### A table of work function and density of states near the Fermi level for films with (001) faces

For 15 films with (001) faces, the work function and density of states near the Fermi level were calculated with PBEsol using GPAW, and the results are given below. The crystal structures had been relaxed with r2SCAN before these calculations.

| crystal | crystal structure | film | work function (eV) | DOS within 0.2 eV of the Fermi level (states/eV per atom) |
|---|---|---|---|---|
| GaP(001) | rock salt | 12.7 Å | 4.844 | 0.6 |
| Hf2TiC3(001) | I4/mmm | 13.5 Å | 4.132 | 0.2 |
| TiTa2C3(001) | Immm | 18.7 Å | 4.122 | 0.3 |
| PdSe2(001) | Pa-3 | 12.5 Å | 5.057 | 0.4 |
| YSb(001) | rock salt | 18.4 Å | 4.170 | 0.1 |
| PtSn4(001) | Ccce | 9.6 Å | 4.263 | 0.5 |
| Au8Pt(001) | I4/mmm | 8.1 Å | 5.062 | 0.3 |
| TaAg(001) | P4/nmm | 18.1 Å | 4.623 | 1.1 |
| Ti2NbWO8(001) | Immm | 6.8 Å | 4.702 | 0.9 |
| Ti2VN3(001) | I4/mmm | 18.8 Å | 3.266 | 0.5 |
| MnAl12(001) | Im-3 | 11.1 Å | 3.977 | 0.4 |
| Ta8Au(001) | I4/mmm | 3.4 Å | 3.968 | 1.3 |
| VC(001) | rock salt | 22.6 Å | 4.368 | 0.6 |
| PtGe(001) | Pnma | 9.1 Å | 4.740 | 0.4 |
| YS(001) | rock salt | 10.9 Å | 2.607 | 0.5 |

Among these crystals, the density of states near the Fermi level is highest for Ta8Au(001) (1.3 states/eV per atom) and lowest for YSb(001) (0.1 states/eV per atom). No clear connection between the density of states near the Fermi level and the work function can be seen in this table. For the 3 crystals that contain tantalum, the mean density of states near the Fermi level comes to 0.9 states/eV per atom. The remaining crystals have a mean of 0.5 states/eV per atom.